## A comparison of lattice parameter a and minimum direct gap in crystals of space group P-6m2 that contain sulfur

In the following table, 10 crystals of space group P-6m2 that contain sulfur are compared by their lattice parameter a and minimum direct gap. These values come from calculations with r2SCAN+D3(BJ) in VASP.

| crystal | a (Å) | minimum direct gap (eV) |
|---|---|---|
| GaInSeS | 3.81 | 1.23 |
| GaInS2 | 3.72 | 1.57 |
| Ga2SeS | 3.67 | 1.67 |
| TiSnS4 | 3.46 | 0.69 |
| MoSnS4 | 3.38 | 1.22 |
| Mo3SnS8 | 3.27 | 1.43 |
| Mo2Se3S | 3.27 | 0.70 |
| W2Se3S | 3.26 | 0.79 |
| W2SeS3 | 3.20 | 1.14 |
| WMo2S6 | 3.17 | 1.60 |

Looking at the lattice parameter a, the two ends of the range are GaInSeS with 3.81 Å and WMo2S6 with 3.17 Å. Comparing the minimum direct gap with the lattice parameter a does not show a clear pattern in this table. A mean lattice parameter a of 3.73 Å is found for the 3 crystals that contain gallium, while the other crystals have a mean of 3.29 Å.